Lattice parameter a, density, minimum optical phonon frequency and maximum zone-centre phonon frequency without LO shift in crystals of space group R3m that contain antimony, calculated values

The table lists the lattice parameter a, density, minimum optical phonon frequency and maximum zone-centre phonon frequency without LO shift of 15 crystals of space group R3m that contain antimony, calculated with PBE+D3(BJ) in the unnamed plane-wave code.

| crystal | a (Å) | density (g/cm³) | min. optical phonon at Γ (cm⁻¹) | max. phonon at Γ, no LO shift (cm⁻¹) |
|---|---|---|---|---|
| AgBiSbI | 4.2845 | 7.77 | 49.75 | 151.23 |
| BiSbTe2Se | 4.2527 | 7.21 | 44.68 | 169.28 |
| BiSbTe2S | 4.1971 | 6.92 | 47.17 | 202.57 |
| InSbTe2S | 4.1856 | 6.16 | 44.75 | 212.62 |
| Sb2Te2S | 4.1466 | 6.19 | 51.42 | 209.29 |
| SiPbSb2 | 4.1422 | 5.75 | 22.92 | 367.96 |
| SbAsTe2Se | 4.0691 | 6.41 | 51.24 | 197.89 |
| ScSbTe2Se | 4.0561 | 6.00 | 46.24 | 242.62 |
| GaSbTe2Se | 4.0513 | 6.45 | 35.05 | 185.39 |
| ScSbTeSe2 | 3.9834 | 5.73 | 51.83 | 254.62 |
| AlSbTeSe2 | 3.9479 | 5.69 | 50.13 | 302.72 |
| BiSbS3 | 3.9467 | 5.77 | 49.07 | 273.97 |
| NbSbC2 | 3.3893 | 5.53 | 73.51 | 694.62 |
| TaSbC2 | 3.3888 | 7.49 | 70.48 | 718.99 |
| VSbC2 | 3.2716 | 5.11 | 93.28 | 707.56 |

- In most cases, a crystal with a higher maximum zone-centre phonon frequency without LO shift has a smaller lattice parameter a.
- InSbTe2S has a higher maximum zone-centre phonon frequency without LO shift than GaSbTe2Se (212.62 cm⁻¹ against 185.39 cm⁻¹). Its lattice parameter a, at 4.1856 Å, is nevertheless larger than the 4.0513 Å of GaSbTe2Se.
- The largest lattice parameter a is found for AgBiSbI and the smallest for VSbC2, with 4.2845 Å and 3.2716 Å.
- A mean lattice parameter a of 3.3499 Å holds for the 3 crystals that contain carbon, and one of 4.1053 Å for the others.
- Going down the group in VSbC2 3.2716 Å, NbSbC2 3.3893 Å, TaSbC2 3.3888 Å, the lattice parameter a does not change in one direction.

Some of these crystals exist only on paper, and calculations of this kind do not show which of them can be made.